Crystals of three elements compared by density and volume per atom

For 12 crystals of three elements, the table gives the density and volume per atom that SevenNet-0 calculations in SevenNet yield. The formula alone fixes the mean atomic mass, so this column does not depend on the calculations.

```
crystal	structure	density (g/cm³)	volume per atom (Å³)	mean atomic mass (u)
CdGeAs2	Amm2	5.187	26.8	83.7
Pt3Bi2Se2	I2_13	11.942	23.1	165.9
La4N2O3	P-6m2	6.329	18.4	70.2
Cu4SO	P-43m	5.356	15.6	50.4
GaCu6Sb	Pmm2	8.662	13.7	71.6
VBiO3	R3m	7.578	13.5	61.6
LiYO2	P2_1/c	3.969	13.4	32.0
CoNi3Si8	Pm-3m	4.802	13.2	38.3
CoNi3Si8	R-3m	4.802	13.2	38.3
VInO4	P-42_1m	5.356	11.9	38.3
ScTaO4	P2_1	7.190	11.2	48.3
AlFe2Si	Heusler	6.285	11.0	41.7
```

The smallest volume per atom belongs to AlFe2Si (11.0 Å³), the largest volume per atom to CdGeAs2 (26.8 Å³). In most cases, a crystal with a higher mean atomic mass also shows a larger volume per atom.

The tendency does not hold for ScTaO4 and LiYO2. Although ScTaO4 has a higher mean atomic mass (48.3 u against 32.0 u), its volume per atom is smaller than that of LiYO2 (11.2 Å³ against 13.4 Å³). Another exception comes from AlFe2Si and CoNi3Si8 (Pm-3m). The mean atomic mass of AlFe2Si is higher (41.7 u versus 38.3 u), yet AlFe2Si has a smaller volume per atom than CoNi3Si8 (Pm-3m), with 11.0 Å³ compared with 13.2 Å³.